**Distance to the site's neighbours and gap between filled and empty levels across boron-doped crystals**

Listed here are 8 boron-doped crystals, each with its distance to the site's neighbours and gap between filled and empty levels as calculated in the unnamed code at the r2SCAN+rVV10 level.

| crystal | crystal structure | defect | mean distance to neighbours (Å) | gap between filled and empty levels (eV) |
|---|---|---|---|---|
| InP | zinc blende | B-doped, cell of 32 atoms | 2.06 | 1.08 |
| GaSb | zinc blende | B-doped, cell of 32 atoms | 2.35 | 0.54 |
| GaIn3Sb4 | I-42m | B-doped, cell of 32 atoms | 2.35 | 0.15 |
| In2Ge2O7 | Fd-3m | B-doped, cell of 44 atoms | 2.10 | 0.10 |
| Ge | P6_3/mmc | B-doped, cell of 48 atoms | 2.13 | 0.00 |
| HgTe | zinc blende | B-doped, cell of 32 atoms | 2.33 | 0.00 |
| Si2Ge | P3m1 | B-doped, cell of 54 atoms | 2.09 | 0.00 |
| SnSe2 | CdI2 type | B-doped, cell of 27 atoms | 2.53 | 0.00 |

Splitting the table helps here: the 3 crystals that contain indium reach a mean gap between filled and empty levels of 0.44 eV, and the remaining ones 0.11 eV. Knowing the gap between filled and empty levels of a crystal here does not tell you much about its distance to the site's neighbours, since the two are not related in any obvious way.